# Computed density of states near the Fermi level, distance to the site's neighbours and change in volume per atom for point defects in crystals that contain nitrogen

All entries in the table come from PBEsol calculations in Quantum ESPRESSO and give the density of states near the Fermi level, distance to the site's neighbours and change in volume per atom of 11 point defects in crystals that contain nitrogen.

```
crystal	crystal structure	defect	DOS within 0.4 eV of the Fermi level (states/eV per atom)	mean distance to neighbours (Å)	change in volume (%)
Nb2Mo2CN3	P3m1	12.5% V	0.4	2.1870	-1.19
HfTi4N5	I4/m	25% Zr	0.4	2.1824	0.17
La2Hf3CN4	R-3m	25% O	0.3	2.2514	-0.51
TaNbN	P4/nmm	S-doped, cell of 24 atoms	0.6	2.4098	3.71
Nb3CN2	P-6m2	W-doped, cell of 24 atoms	0.3	2.2008	-0.69
WMoN2	P3m1	In-doped, cell of 32 atoms	0.4	2.2665	1.32
TaNb3C2N2	Pmm2	25% O	0.5	2.2595	0.08
TaNb3N4	Fmm2	8.33% B	0.3	2.2315	1.13
HfTi3N4	R-3m	Pb-doped, cell of 32 atoms	0.4	2.3348	4.64
Zr5HfN6	C2/m	16.7% C	0.3	2.2745	1.40
HfTiN2	P4/mmm	H-doped, +2% biaxial strain in the (001) plane, cell of 32 atoms	0.4	2.2343	-0.02
```

Crystals with a larger distance to the site's neighbours tend to have a larger change in volume per atom as well. La2Hf3CN4 with 25% O runs against this trend: its distance to the site's neighbours is larger than that of HfTi4N5 with 25% Zr (2.2514 Å against 2.1824 Å), yet its change in volume per atom is smaller (-0.51 % against 0.17 %).

The mean distance to the site's neighbours is 2.3003 Å among the 3 crystals that contain tantalum and 2.2415 Å among the rest. The largest distance to the site's neighbours in the table belongs to S-doped TaNbN (2.4098 Å), the smallest distance to the site's neighbours to HfTi4N5 with 25% Zr (2.1824 Å).